## Values of gap between filled and empty levels and maximum atomic spin moment for point defects in crystals that contain silicon

With MS2 in VASP 6.6.1, the gap between filled and empty levels and maximum atomic spin moment were calculated for 14 point defects in crystals that contain silicon, and the table collects the results. All structures used here had previously been relaxed with r2SCAN.

| crystal | crystal structure | defect | gap between filled and empty levels (eV) | max. spin moment of an atom (μB) |
|---|---|---|---|---|
| SiGe2Sn3N8 | Imm2 | Ga-doped, cell of 28 atoms | 0.000 | 0.10 |
| TiSiC2 | R3m | B-doped, cell of 28 atoms | 0.000 | 0.25 |
| Si3N4 | P31c | C-doped, cell of 28 atoms | 1.694 | 0.37 |
| Hf2SiGeO8 | I-4 | Hf vacancy (site 1 of 2), cell of 23 atoms | 0.316 | 0.62 |
| SiGeO4 | P-42_1m | Si vacancy, cell of 23 atoms | 0.000 | 0.55 |
| SiO2 | P4_12_12 | 12.5% Sb | 1.063 | 0.22 |
| Si2SnN4 | Pm | Ga-doped, cell of 28 atoms | 0.000 | 0.11 |
| Si3GeO8 | Cmmm | Si vacancy (site 1 of 2), cell of 23 atoms | 0.000 | 0.54 |
| ZrSiO4 | C2 | 25% Ga | 1.538 | 0.43 |
| SiGe5N8 | I-4 | Ge vacancy (site 2 of 2), cell of 27 atoms | 0.677 | 0.54 |
| SiSnC2 | P-4m2 | Si vacancy, cell of 31 atoms | 0.000 | 0.37 |
| Si2GeN4 | P2_1/m | C-doped, cell of 28 atoms | 1.183 | 0.36 |
| Si3Ge2SnN8 | Pm | Cr-doped, cell of 28 atoms | 1.581 | 1.78 |
| Si5Ge7N16 | P1 | N interstitial, cell of 29 atoms | 1.262 | 0.34 |

No evident pattern links the maximum atomic spin moment to the gap between filled and empty levels among these crystals.